Crystals that contain sulfur compared by minimum direct gaps

I run PBE calculations in ABINIT 10.8.3 for 17 crystals that contain sulfur, and the table shows the resulting minimum direct gaps. I relaxed the crystal structures beforehand with PBEsol, a different method from the one behind these values. The column with the mean atomic mass needs no calculation beyond the formula.

```
crystal            minimum direct gap (eV)  mean atomic mass (u)
SnPb4TeS4 (R3m)                        0.2                120.33
BePb3SeS3 (R3m)                        1.1                100.72
GePbSeS (R3m)                          0.2                 97.72
Cd5HgSe4S2 (P3m1)                      0.2                 95.22
ZnHgS2 (P-4m2)                         0.6                 82.52
Cd5HgS6 (P3m1)                         0.7                 79.58
Cd5SeS4 (I-4m2)                        1.0                 76.93
ZnCd5S6 (R3)                           1.3                 68.32
MgSnSeS (R3m)                          0.7                 63.51
Mg2Cd2HgS5 (R3m)                       1.0                 63.43
CdZnS2 (P-6m2)                         0.9                 60.48
Ti2GaTlS6 (Pmm2)                       0.5                 56.22
Zn3CdS4 (P3m1)                         1.6                 54.60
MgCdS2 (R3m)                           2.0                 50.21
AlAgS2 (I-42d)                         1.9                 49.74
ZnS (P6_3mc)                           2.2                 48.72
Zn3BeSeS3 (R3m)                        1.9                 47.54
```

- The mean minimum direct gap is 0.5 eV among the crystals that contain lead (there are 3) and 1.2 eV among the others.
- On the whole, the minimum direct gap falls as the mean atomic mass rises: where the mean atomic mass is higher, the minimum direct gap tends to be smaller.
- BePb3SeS3 and Ti2GaTlS6 go against this: BePb3SeS3 has the higher mean atomic mass (100.72 u against 56.22 u), yet its minimum direct gap is larger, 1.1 eV against 0.5 eV.